## Computed formation energy and lattice parameter a for crystals of the CsCl type

Here we look at 10 crystals of the CsCl type. For each one, the formation energy and lattice parameter a were computed with PBE, using ABINIT 10.8.3, and the results are collected in the table.

| crystal | formation energy (eV/atom) | a (Å) |
|---|---|---|
| RuSi | -0.626 | 2.9371 |
| WMo | -0.012 | 3.1725 |
| NbRu | -0.168 | 3.1738 |
| NbW | -0.040 | 3.2407 |
| HfOs | -0.709 | 3.2557 |
| ZrOs | -0.575 | 3.2803 |
| TaNb | 0.001 | 3.3155 |
| InCd | 0.049 | 3.7295 |
| RbBr | -1.781 | 4.2050 |
| CsBr | -1.837 | 4.3877 |

Knowing the lattice parameter a of a crystal in this table tells you little about its formation energy. For lattice parameter a, the table runs from 2.9371 Å for RuSi up to 4.3877 Å for CsBr.